Results for point defects in crystals that contain tungsten: distance to the site's neighbours, maximum atomic spin moment and change in volume per atom

Below are the distance to the site's neighbours, maximum atomic spin moment and change in volume per atom for 7 point defects in crystals that contain tungsten. I obtained every value from r2SCAN calculations run in VASP 6.6.1.

| crystal | crystal structure | defect | mean distance to neighbours (Å) | max. spin moment of an atom (μB) | change in volume (%) |
|---|---|---|---|---|---|
| Sr2NiWO6 | I4/m | 8.33% N | 1.8871 | 1.507 | -1.51 |
| Mg3WN4 | Pmn2_1 | V-doped, cell of 32 atoms | 1.8130 | 0.221 | -0.92 |
| Ti3Al2W3C4 | P-3m1 | 16.7% Fe | 2.9084 | 3.104 | -0.15 |
| Zn6WTeN8 | Pm | 6.25% C | 2.0429 | 0.294 | 0.58 |
| WSi2 | I4/mmm | Fe-doped, cell of 27 atoms | 2.5798 | 1.933 | -0.89 |
| WO3 | P4/nmm | Lu-doped, cell of 32 atoms | 2.1121 | 1.007 | 4.81 |
| HfWO5 | Cc | Nb-doped, cell of 28 atoms | 2.0243 | 0.601 | 0.19 |

Of the crystals in the table, Ti3Al2W3C4 with 16.7% Fe has the largest distance to the site's neighbours (2.9084 Å) and V-doped Mg3WN4 the smallest distance to the site's neighbours (1.8130 Å). As far as I can see, the maximum atomic spin moment tends to follow the distance to the site's neighbours: where the distance to the site's neighbours is larger, the maximum atomic spin moment is usually larger too. The trend does not hold for Zn6WTeN8 with 6.25% C and Sr2NiWO6 with 8.33% N. Although the distance to the site's neighbours of Zn6WTeN8 with 6.25% C is larger (2.0429 Å compared with 1.8871 Å), its maximum atomic spin moment of 0.294 μB is smaller than the 1.507 μB of Sr2NiWO6 with 8.33% N.